Calculated elastic constant C44, mean nearest-neighbour distance and Young's modulus of crystals of space group Pm-3m

In the table that follows, each of 18 crystals of space group Pm-3m is listed with its elastic constant C44, mean nearest-neighbour distance and Young's modulus, as calculated in the unnamed plane-wave code with PBEsol.

| crystal | C44 (GPa) | mean nearest-neighbour distance (Å) | Young's modulus (GPa) |
|---|---|---|---|
| MgSc3O | 76 | 2.4049 | 160.4 |
| Zr3HfCN3 | 139 | 2.2844 | 424.9 |
| Hf3SiN4 | 85 | 2.2436 | 308.7 |
| NbO | 123 | 2.0956 | 403.0 |
| Mg3InC | 43 | 2.4128 | 104.1 |
| HfTa3C4 | 193 | 2.2373 | 566.2 |
| VO | 122 | 1.9365 | 414.4 |
| Sc3NbN4 | 170 | 2.2101 | 443.2 |
| TaO | 145 | 2.0955 | 448.7 |
| Mn4N | 142 | 1.9953 | 391.1 |
| Sc3GaO | 70 | 2.3289 | 184.7 |
| ZrV3N4 | 132 | 2.1136 | 437.8 |
| La3InO | 36 | 2.7138 | 101.0 |
| Y3CuN | 41 | 2.5371 | 107.2 |
| Ba3MgO | 20 | 2.9764 | 33.8 |
| Sn3PbSe4 | 17 | 2.9971 | 77.3 |
| V3CdN | 59 | 2.1458 | 142.0 |
| TaMo3C4 | 145 | 2.1802 | 487.1 |

The elastic constant C44 ranges from 17 GPa for Sn3PbSe4 up to 193 GPa for HfTa3C4. There is a general tendency for the Young's modulus to be higher in crystals whose elastic constant C44 is higher, even if not every pair follows it. One exception is Mn4N compared with VO. Its elastic constant C44 of 142 GPa exceeds the 122 GPa of VO, while its Young's modulus of 391.1 GPa is lower than the 414.4 GPa of VO. The 3 crystals that contain tantalum have a mean elastic constant C44 of 161 GPa, while the others average 85 GPa.